## Computed values of volume per atom, longitudinal speed of sound and formation energy for crystals of space group Fm-3m that contain oxygen

Listed here are the volume per atom, longitudinal speed of sound and formation energy of 8 crystals of space group Fm-3m that contain oxygen, each value calculated with HSE06 in VASP 6.6.1.

| crystal | volume per atom (Å³) | longitudinal speed of sound (km/s) | formation energy (eV/atom) |
|---|---|---|---|
| Ca2NbAlO6 | 11.22 | 8.9 | -3.11 |
| Sr2NbAlO6 | 11.74 | 7.8 | -3.15 |
| Sr2TiSnO6 | 12.60 | 7.5 | -2.80 |
| Ba2ZrTiO6 | 13.59 | 7.2 | -3.38 |
| Sr2YFeO6 | 12.93 | 6.8 | -2.48 |
| Sr2LuFeO6 | 12.70 | 6.3 | -2.47 |
| Ba2TiPbO6 | 13.96 | 6.1 | -2.51 |
| NbAlPb2O6 | 11.99 | 6.1 | -2.22 |

Separating out the 3 crystals that contain niobium gives a mean longitudinal speed of sound of 7.6 km/s for them and 6.8 km/s for the rest. Crystals with a higher formation energy mostly have a lower longitudinal speed of sound. The tendency does not hold for Ca2NbAlO6 and Ba2ZrTiO6. The formation energy of Ca2NbAlO6 is higher (-3.11 eV/atom against -3.38 eV/atom), but its longitudinal speed of sound (8.9 km/s) is higher than that of Ba2ZrTiO6 (7.2 km/s). Whether all of these crystals can actually be made is not settled by calculations like these, and some exist only on paper.